Calculated net spin moment per atom and mean nearest-neighbour distance for crystals that contain chromium

This page collects calculated values of net spin moment per atom and mean nearest-neighbour distance for 13 crystals that contain chromium. All calculations were carried out in GPAW 26.7.0 with PBEsol. Not every crystal considered here is necessarily one that can be made, and calculations of this kind do not settle the question. Some exist only on paper.

| crystal | structure | net moment per atom (μB) | mean nearest-neighbour distance (Å) |
|---|---|---|---|
| Cr2CuSe4 | spinel | 0.7 | 2.385 |
| ZrHfCrN3 | I4mm | 0.4 | 2.113 |
| HfTiCrN3 | Imm2 | 0.3 | 2.092 |
| MnCr3Te4 | P2/m | 1.8 | 2.756 |
| CrPtO2 | C2/m | 0.0 | 1.969 |
| Hf4NbCrN6 | P-3m1 | 0.2 | 2.192 |
| Cr2FeS4 | spinel | 1.2 | 2.256 |
| NbCrRu4N6 | P-3m1 | 0.1 | 2.081 |
| NbCrSiC | R3m | 0.1 | 2.165 |
| Cr2S3 | R-3 | 0.0 | 2.341 |
| HfCrN2 | P-3m1 | 0.6 | 2.147 |
| ZnCrFeCo | F-43m | 1.7 | 2.499 |
| CrFeNi2 | P4mm | 0.6 | 2.433 |

The mean nearest-neighbour distance is largest for MnCr3Te4 and smallest for CrPtO2, with values of 2.756 Å and 1.969 Å respectively. There is a general tendency for the mean nearest-neighbour distance to increase along with the net spin moment per atom, with some departures from it. The trend does not hold for ZrHfCrN3 and Cr2S3. Although the net spin moment per atom of ZrHfCrN3 is larger (0.4 μB compared with 0.0 μB), its mean nearest-neighbour distance of 2.113 Å is smaller than the 2.341 Å of Cr2S3.